Results for point defects in crystals that contain titanium: maximum atomic spin moment and maximum gap near the Fermi level

The following table holds calculated maximum atomic spin moment and maximum gap near the Fermi level for 10 point defects in crystals that contain titanium. The calculations used mBJ and were run in VASP. The crystal structures had been relaxed beforehand with PBEsol.

\begin{tabular}{lrrrr}
\hline
crystal & crystal structure & defect & max. spin moment of an atom (μB) & max. gap near the Fermi level (eV) \\
\hline
SrTiO3 & cubic perovskite & 25\% In & 0.132 & 3.366 \\
TiSi3O8 & Immm & F-doped, cell of 36 atoms & 0.413 & 2.696 \\
TiZnO3 & R3c & 25\% Al & 0.419 & 3.311 \\
HfTiO4 & P2\_12\_12 & 12.5\% F & 0.776 & 3.023 \\
Sr2ZrTiO6 & I4/m & 16.7\% F & 0.750 & 3.624 \\
MgTi2NiO6 & R3 & Ti-on-Ni antisite, cell of 40 atoms & 1.782 & 2.880 \\
ZrTi3O8 & C222 & Ta-doped, cell of 36 atoms & 0.206 & 2.924 \\
TiNi2O4 & spinel & 25\% Al & 1.713 & 2.781 \\
TiO2 & P4\_2/mnm & Ti vacancy, cell of 23 atoms & 0.707 & 0.923 \\
Zr2HfTiO8 & Pm & H interstitial, cell of 25 atoms & 0.803 & 3.309 \\
\hline
\end{tabular}

Of the crystals in the table, Sr2ZrTiO6 with 16.7% F has the largest maximum gap near the Fermi level, 3.624 eV, and the Ti vacancy in TiO2 the smallest maximum gap near the Fermi level, 0.923 eV. The table shows no clear relation between maximum atomic spin moment and maximum gap near the Fermi level.